Crystals that contain oxygen, computed volume per atom, density and formation energy

For 14 crystals that contain oxygen, the volume per atom, density and formation energy were calculated in CP2K 2026.2 with PBEsol. The results are tabulated here. The mean atomic mass requires no calculation beyond the formula.

```
crystal,structure,volume per atom (Å³),density (g/cm³),formation energy (eV/atom),mean atomic mass (u)
LaYAl2O6,R32,10.592,5.922,-3.3512,38
ScNbO4,I4_1/a,10.787,5.179,-3.1377,34
Ca2ZrHfO6,I4/m,12.962,5.712,-3.4137,45
LuGaO3,Pnma,10.754,9.039,-2.7613,59
ScAl2InO6,R3,10.394,4.948,-2.7904,31
Sr2HfTiO6,I4/m,12.690,6.511,-3.4003,50
ZnCdSn2O6,R3,12.549,6.764,-1.4111,51
InAgO,half-Heusler,16.388,8.062,-0.2788,80
KPO3,R3m,17.170,2.284,-2.0015,24
LaLu3Y2O9,Cm,13.595,8.025,-3.5418,66
TiSnPb2O6,R3m,13.274,8.469,-1.8690,68
HfTiPb2O6,P4mm,13.312,9.191,-2.5591,74
Sr4SnPbO8,C2/m,16.010,5.959,-2.2104,57
SrCaTa2O6,Imm2,12.565,7.739,-3.0139,59
```

KPO3 sits at the bottom in density with 2.284 g/cm³. HfTiPb2O6 sits at the top with 9.191 g/cm³. In most cases, the mean atomic mass is higher where the density is higher. One case against the trend: for LuGaO3 the density is 9.039 g/cm³ and the mean atomic mass is 59 u, for InAgO the density is 8.062 g/cm³ and the mean atomic mass is 80 u. The higher density here comes with the lower mean atomic mass. Volume per atom 16.388 Å³ for InAgO, 10.754 Å³ for LuGaO3. This difference accounts for the lower density of InAgO, whose atoms are heavier. The mean density is 8.057 g/cm³ among the 3 crystals that contain titanium and 6.330 g/cm³ among the others.